### Computed change in volume per atom and distance to the site's neighbours across point defects in crystals that contain arsenic

Below are 11 point defects in crystals that contain arsenic with their change in volume per atom and distance to the site's neighbours, each calculated in UPET using PET-MAD-S 1.6.

```
crystal       crystal structure                                           defect  change in volume (%)  mean distance to neighbours (Å)
Rh2As              antifluorite                                           25% Sb                   4.3                            2.570
Ca2Y2As2C                 P-6m2                        P-doped, cell of 28 atoms                   3.7                            2.720
Ga2SbAs                    Pmm2                                         16.7% Sn                   1.9                            2.601
GaInSbAs                    R3m                       Ge-doped, cell of 28 atoms                   0.9                            2.615
AlGa2As2P                    Cm  16.7% Cd, −1% biaxial strain in the (001) plane                   0.7                            2.538
GaAs                   wurtzite                       Al-doped, cell of 48 atoms                   0.0                            2.455
Cu3AsSe4                  I-42m                       Mo-doped, cell of 32 atoms                  −0.1                            2.379
Ga5SbAs4                    R3m                       Ge-doped, cell of 30 atoms                  −0.1                            2.420
Al3Ga2Sb2As3                R3m                       Si-doped, cell of 30 atoms                  −0.1                            2.444
CuAsS                      Pnma                       Si-doped, cell of 24 atoms                  −1.0                            2.335
Al2SbAs                     R3m                       Be-doped, cell of 28 atoms                  −2.1                            2.388
```

At the top in distance to the site's neighbours stands P-doped Ca2Y2As2C with 2.720 Å, at the bottom Si-doped CuAsS with 2.335 Å. Sorting by distance to the site's neighbours roughly sorts by change in volume per atom too: the larger the distance to the site's neighbours, the larger the change in volume per atom, on the whole. Not every pair follows the rule. The distance to the site's neighbours of Ge-doped GaInSbAs is larger than that of Rh2As with 25% Sb, 2.615 Å against 2.570 Å, yet its change in volume per atom, 0.9 %, is smaller than that of Rh2As with 25% Sb, 4.3 %.